Formation energy and density of states near the Fermi level for a set of crystals that contain tin

For this exercise I calculated the formation energy and density of states near the Fermi level of 10 crystals that contain tin with rev-vdW-DF2, running Quantum ESPRESSO, and collected the results in the table below. The mean atomic mass in the table is not a result of the calculations. It follows from the formula alone.

\begin{tabular}{lrrr}
\hline
crystal & formation energy (eV/atom) & DOS within 0.2 eV of the Fermi level (states/eV per atom) & mean atomic mass (u) \\
\hline
TaSnPbC (R3m) & 0.47 & 0.6 & 129.7 \\
NbSnTe4 (P-6m2) & -0.16 & 0.9 & 120.3 \\
PtSnSe4 (P2/m) & -0.37 & 0.1 & 104.9 \\
SnP (R3m) & 0.05 & 0.1 & 74.8 \\
GeSn4C3 (R3m) & 0.76 & 0.2 & 72.9 \\
SnC (rock salt) & 1.21 & 0.4 & 65.4 \\
SnC (WC type) & 1.55 & 0.5 & 65.4 \\
MoSnS4 (C2/m) & -0.55 & 0.4 & 57.1 \\
Si4Ge2SnC3 (P3m1) & 0.10 & 0.2 & 41.2 \\
Si2SnC3 (Imm2) & 0.57 & 0.3 & 35.2 \\
\hline
\end{tabular}

In this table, formation energy and mean atomic mass are not related in any clear way. No crystal in the table has a formation energy above that of SnC (WC type) (1.55 eV/atom) or below that of MoSnS4 (-0.55 eV/atom).